Crystals of space group P-4m2 that contain tellurium and their calculated lattice parameter a and elastic constant C11

The following table covers 15 crystals of space group P-4m2 that contain tellurium. Their lattice parameter a and elastic constant C11 are not measured values but results of PBEsol calculations that I carried out with VASP 6.6.1.

```
crystal	a (Å)	C11 (GPa)
Al2TeC	3.622	154.48
Al3CuAs2Te2	4.117	113.96
Zn4Te3Se	4.226	92.89
Cd4TeSeS2	4.296	80.70
Cd2TeSe	4.459	71.01
Mg4Te3Se	4.477	59.68
NaCdCuTe2	4.513	66.02
ZnCd2HgTe4	4.519	69.24
Cd4Te3Se	4.535	68.54
Hg4Te3Se	4.562	67.54
NaIn3Sb2Te2	4.580	55.77
In3AuSb2Te2	4.584	73.34
MgCd3Te4	4.588	62.56
Cd3HgTe4	4.600	64.83
HgCdTe2	4.607	64.53
```

Of the crystals in the table, Al2TeC has the highest elastic constant C11 (154.48 GPa) and NaIn3Sb2Te2 the lowest (55.77 GPa). The table shows a general trend of smaller lattice parameters a in crystals with higher elastic constants C11. In3AuSb2Te2 does not fit this tendency: its elastic constant C11 is higher than that of Mg4Te3Se (73.34 GPa against 59.68 GPa), yet its lattice parameter a is larger (4.584 Å against 4.477 Å). Cd3HgTe4 and NaIn3Sb2Te2 form another exception. In my results the elastic constant C11 of Cd3HgTe4 is 64.83 GPa and that of NaIn3Sb2Te2 is 55.77 GPa, making it the higher elastic constant C11 of the two. The lattice parameter a of Cd3HgTe4, however, is 4.600 Å, which is larger than the 4.580 Å found for NaIn3Sb2Te2.